**Results for crystals that contain lanthanum: densities of states near the Fermi level**

For 10 crystals that contain lanthanum, the table gives the densities of states near the Fermi level calculated with WC in SIESTA. All calculations start from structures relaxed with PBE. Mean atomic masses in the table follow from the formulas and are not results of the calculations. Some of these crystals exist only on paper, and calculations like these cannot show whether all of them can be made.

```json
[
  {"crystal": "LaScSi", "structure": "I4/mmm", "DOS within 0.2 eV of the Fermi level (states/eV per atom)": 1.276, "mean atomic mass (u)": 70.65},
  {"crystal": "La3Ga2TlPb3", "structure": "P3", "DOS within 0.2 eV of the Fermi level (states/eV per atom)": 0.668, "mean atomic mass (u)": 153.57},
  {"crystal": "LaMn2Si2", "structure": "I4/mmm", "DOS within 0.2 eV of the Fermi level (states/eV per atom)": 0.619, "mean atomic mass (u)": 60.99},
  {"crystal": "LaFePO", "structure": "P4/nmm", "DOS within 0.2 eV of the Fermi level (states/eV per atom)": 0.439, "mean atomic mass (u)": 60.43},
  {"crystal": "LaNi2As2", "structure": "P4/nmm", "DOS within 0.2 eV of the Fermi level (states/eV per atom)": 0.438, "mean atomic mass (u)": 81.23},
  {"crystal": "LaCuPO", "structure": "P4/nmm", "DOS within 0.2 eV of the Fermi level (states/eV per atom)": 0.398, "mean atomic mass (u)": 62.36},
  {"crystal": "LaNi2B2C", "structure": "I4/mmm", "DOS within 0.2 eV of the Fermi level (states/eV per atom)": 0.389, "mean atomic mass (u)": 48.32},
  {"crystal": "LiLaSnP2", "structure": "Pmmm", "DOS within 0.2 eV of the Fermi level (states/eV per atom)": 0.300, "mean atomic mass (u)": 65.30},
  {"crystal": "LiLaGeP2", "structure": "Pmmm", "DOS within 0.2 eV of the Fermi level (states/eV per atom)": 0.300, "mean atomic mass (u)": 56.09},
  {"crystal": "KLaNb2O6", "structure": "P4/mmm", "DOS within 0.2 eV of the Fermi level (states/eV per atom)": 0.290, "mean atomic mass (u)": 45.98}
]
```

In most cases, the crystals whose mean atomic mass is higher also have a higher density of states near the Fermi level. Not every pair follows this. For LiLaSnP2, the mean atomic mass is higher than for LaFePO (65.30 u against 60.43 u), but the density of states near the Fermi level is lower (0.300 states/eV per atom against 0.439 states/eV per atom). The comparison of LaNi2As2 with LaMn2Si2 gives one more exception. Here LaNi2As2 shows the higher mean atomic mass, 81.23 u against 60.99 u, whereas its density of states near the Fermi level of 0.438 states/eV per atom is lower than the value of 0.619 states/eV per atom for LaMn2Si2. Density of states near the Fermi level ranges from 0.290 states/eV per atom for KLaNb2O6 to 1.276 states/eV per atom for LaScSi.